## Computed values of band gap and elastic constant C13, crystals that contain barium

Here you find 18 crystals that contain barium, each with its band gap and elastic constant C13. These numbers come from PBEsol calculations run in GPAW 26.7.0. Bear in mind that some of these crystals exist only on paper, and calculations like these don't show which ones can be made.

| crystal | band gap (eV) | C13 (GPa) |
|---|---|---|
| BaAlS2F (P4/mmm) | 0.0 | 52.04 |
| Ba3Si2 (P4_32_12) | 0.4 | 24.18 |
| BaMg2As2 (P-3m1) | 1.0 | 27.22 |
| Ba2SnS3 (P-3m1) | 1.4 | 40.47 |
| BaTaNO2 (P4/mmm) | 0.2 | 97.82 |
| BaTiO3 (R3m) | 2.2 | 42.63 |
| Ba3Ge2 (P4_32_12) | 0.4 | 22.29 |
| BaMg2Bi2 (P-3m1) | 0.6 | 20.95 |
| BaSrTiO4 (I4mm) | 1.9 | 74.52 |
| BaCaO2 (P-6m2) | 2.5 | 36.05 |
| BaPbBi2 (P4/mmm) | 0.0 | 34.63 |
| K2BaS2 (P-3m1) | 2.7 | 21.04 |
| BaGeF6 (R-3m) | 5.7 | 30.17 |
| BaAg2S2 (P-3m1) | 0.8 | 42.97 |
| BaMg2Sb2 (P-3m1) | 0.8 | 23.15 |
| BaSn2 (P-3m1) | 0.0 | 24.78 |
| CsBa2AsBr2 (P-6m2) | 1.1 | 12.83 |
| Ba2TiO4 (I4/mmm) | 1.8 | 69.34 |

- The band gap does not follow the elastic constant C13 in any clear way in this set.
- Splitting the table helps here: the 5 crystals that contain oxygen have an average elastic constant C13 of 64.07 GPa, the other crystals one of 28.98 GPa.
- Going down the group in the series BaMg2As2 27.22 GPa, BaMg2Sb2 23.15 GPa, BaMg2Bi2 20.95 GPa, the elastic constant C13 falls at every step.
- The elastic constant C13 is highest for BaTaNO2 (97.82 GPa) and lowest for CsBa2AsBr2 (12.83 GPa).